Minimum direct gaps for a set of crystals that contain selenium

Listed here are 14 crystals that contain selenium with their minimum direct gaps, calculated with HSE06 in VASP. All structures were first relaxed with PBEsol. The mean atomic mass needs no calculation. It follows from the formula. Some of these crystals exist only on paper. The calculations do not show whether all of them can be made.

| crystal | minimum direct gap (eV) | mean atomic mass (u) |
|---|---|---|
| Na6SeS2 (I4/mmm) | 3.292 | 31.23 |
| RbLiSe (P4/nmm) | 3.518 | 57.13 |
| Mg4Te2SeS (P-42m) | 2.716 | 57.93 |
| Zn4Se3S (P-43m) | 2.673 | 66.31 |
| GaCuTeSe (Cc) | 1.296 | 84.96 |
| Zn3Te2Se (Imm2) | 2.124 | 88.39 |
| Cd4Se3S (Cm) | 1.736 | 89.83 |
| CdSn4Se5 (I4/m) | 0.452 | 98.21 |
| BePb3SeS3 (R3m) | 1.711 | 100.72 |
| Cd3Te2Se (Imm2) | 1.440 | 111.90 |
| Hg4SeS3 (P-43m) | 0.254 | 122.19 |
| Hg3Pb3TeSe2S3 (P31m) | 1.180 | 133.76 |
| Pb7TeSe6 (C2/m) | 0.760 | 146.56 |
| HgPbTeSe (R3m) | 1.018 | 153.59 |

The minimum direct gap is largest for RbLiSe and smallest for Hg4SeS3. In general, a larger minimum direct gap goes with a lower mean atomic mass, with some exceptions. For Hg3Pb3TeSe2S3 and CdSn4Se5 the order is not as expected. Hg3Pb3TeSe2S3 has a larger minimum direct gap (1.180 eV against 0.452 eV) and a higher mean atomic mass (133.76 u against 98.21 u). Averaged over the 3 crystals that contain mercury, the minimum direct gap is 0.817 eV. The other crystals average 1.974 eV.